This table covers 10 bromine-doped crystals. It gives their distance to the site's neighbours and change in volume per atom, calculated with PET-OMat-S. The program was UPET.

| crystal | crystal structure | defect | mean distance to neighbours (Å) | change in volume (%) |
|---|---|---|---|---|
| BaClF | P4/nmm | Br-doped, cell of 24 atoms | 3.407 | 1.2 |
| Sn3TeSe2 | P-3m1 | Br-doped, cell of 24 atoms | 3.234 | 0.5 |
| GeSnSb2Te5 | Cm | Br-doped, cell of 36 atoms | 3.155 | 0.1 |
| NaSc2AgTe4 | P4/mmm | Br-doped, cell of 32 atoms | 3.095 | −0.1 |
| PtSnTe2S2 | Cm | Br-doped, cell of 24 atoms | 2.918 | 0.3 |
| CdHClO | P6_3mc | Br-doped, cell of 32 atoms | 2.822 | 1.3 |
| ZnS | P6_3mc | Br-doped, cell of 48 atoms | 2.696 | 1.3 |
| GeO2 | P4_12_12 | Br-doped, cell of 24 atoms | 2.494 | 11.0 |
| RuS2 | Pa-3 | Br-doped, cell of 24 atoms | 2.482 | 1.9 |
| MgZnO2 | P3m1 | Br-doped, cell of 32 atoms | 2.468 | 5.5 |

Br-doped BaClF has the largest distance to the site's neighbours in the table, 3.407 Å. Br-doped MgZnO2 has the smallest distance to the site's neighbours, 2.468 Å. As a rule, the distance to the site's neighbours is smaller where the change in volume per atom is larger. The rule is not strict. An exception: Br-doped BaClF has a larger change in volume per atom than Br-doped NaSc2AgTe4 (1.2 % against −0.1 %). Its distance to the site's neighbours is larger all the same (3.407 Å against 3.095 Å).